The table below lists the maximum zone-centre phonon frequency without LO shift, formation energy, minimum optical phonon frequency and degree of spin polarisation near the Fermi level of 7 crystals of space group I4/mmm, calculated with PBEsol in VASP.

| crystal | max. phonon at Γ, no LO shift (cm⁻¹) | formation energy (eV/atom) | min. optical phonon at Γ (cm⁻¹) | degree of spin polarisation (%) |
|---|---|---|---|---|
| NaFe2Sb2 | 277 | -0.043 | 79.8 | 4 |
| Ru2Ge3 | 239 | -0.096 | 101.8 | 6 |
| FeCo4 | 299 | 0.029 | 118.6 | 59 |
| Co2Ag | 265 | 0.271 | 124.7 | 60 |
| ThCo2Si2 | 387 | -0.863 | 144.1 | 30 |
| Zr2VN3 | 662 | -1.626 | 153.7 | 35 |
| FeNi2Pd | 257 | -0.032 | 166.1 | 63 |

Crystals with a higher degree of spin polarisation near the Fermi level tend to have a higher minimum optical phonon frequency as well. An exception: FeCo4 has a higher degree of spin polarisation near the Fermi level than ThCo2Si2 (59 % and 30 %), but the minimum optical phonon frequency of FeCo4, 118.6 cm⁻¹, is lower than that of ThCo2Si2, 144.1 cm⁻¹. The degree of spin polarisation near the Fermi level is highest for FeNi2Pd and lowest for NaFe2Sb2, at 63 % and 4 % respectively. Averaged over the 3 crystals that contain cobalt, the degree of spin polarisation near the Fermi level is 50 %, compared with 27 % for the remaining crystals.